Crystals that contain magnesium: minimum optical phonon frequency, formation energy, minimum direct gap and transverse speed of sound

The table below lists the minimum optical phonon frequency, formation energy, minimum direct gap and transverse speed of sound of 7 crystals that contain magnesium, as calculated with PBE in VASP.

```
crystal	structure	min. optical phonon at Γ (cm⁻¹)	formation energy (eV/atom)	minimum direct gap (eV)	transverse speed of sound (km/s)
MgHgTeSe	P3m1	32	-0.6203	0.240	1.544
MgSnN2	I-42d	160	-0.3436	0.975	3.471
MgPb3Se4	R-3m	37	-0.7052	0.508	1.883
MgHgTeSe	Pmm2	27	-0.5978	0.375	1.555
KMgSb	P4/nmm	73	-0.5924	1.267	2.144
Y2MgS4	P-6m2	39	-1.6727	1.960	1.713
Mg4ZnO5	I4/m	184	-2.4474	3.638	5.033
```

The transverse speed of sound is highest for Mg4ZnO5, which reaches 5.033 km/s, and lowest for MgHgTeSe (P3m1), which has 1.544 km/s. In most cases, the crystals whose transverse speed of sound is higher are also those whose minimum optical phonon frequency is higher. One exception is MgPb3Se4. Its transverse speed of sound of 1.883 km/s exceeds the 1.713 km/s of Y2MgS4, while its minimum optical phonon frequency, at 37 cm⁻¹, is lower than that of Y2MgS4, at 39 cm⁻¹.